Calculated with MACE-MPA-0 in MACE 0.3.16, the distance to the site's neighbours and substitution energy of 9 point defects in crystals that contain arsenic are collected in the table below.

| crystal | crystal structure | defect | mean distance to neighbours (Å) | substitution energy (eV) |
|---|---|---|---|---|
| In3AsPN | P3m1 | S-doped, cell of 24 atoms | 2.76 | -2.23 |
| InAs | zinc blende | P-doped, cell of 32 atoms | 2.60 | 0.02 |
| SrAl2InAs | P3m1 | P-doped, cell of 30 atoms | 2.59 | 0.00 |
| GaIn2AsP2 | P3m1 | Ge-doped, cell of 24 atoms | 2.53 | 0.73 |
| GaIn2As2P | Imm2 | Ti-doped, cell of 30 atoms | 2.51 | 0.17 |
| SrCo2As2 | I4/mmm | Cu-doped, cell of 25 atoms | 2.42 | 0.50 |
| Al3AsP2 | Imm2 | Ga-doped, cell of 30 atoms | 2.41 | 0.38 |
| GaB5As3P3 | P3m1 | Ge-doped, cell of 36 atoms | 2.28 | 1.58 |
| Ga2AsP | R3m | C-doped, cell of 32 atoms | 2.08 | 2.34 |

Crystals with a higher substitution energy mostly have a smaller distance to the site's neighbours, though not in every case. Against the tendency, Ge-doped GaIn2AsP2 shows a higher substitution energy than Ga-doped Al3AsP2 (0.73 eV vs. 0.38 eV), while its distance to the site's neighbours is larger (2.53 Å vs. 2.41 Å).

Splitting the table, the 4 crystals that contain gallium average 1.21 eV in substitution energy, while the remaining ones average -0.27 eV. At the top of the substitution energy range sits C-doped Ga2AsP with 2.34 eV. At the bottom is S-doped In3AsPN with -2.23 eV.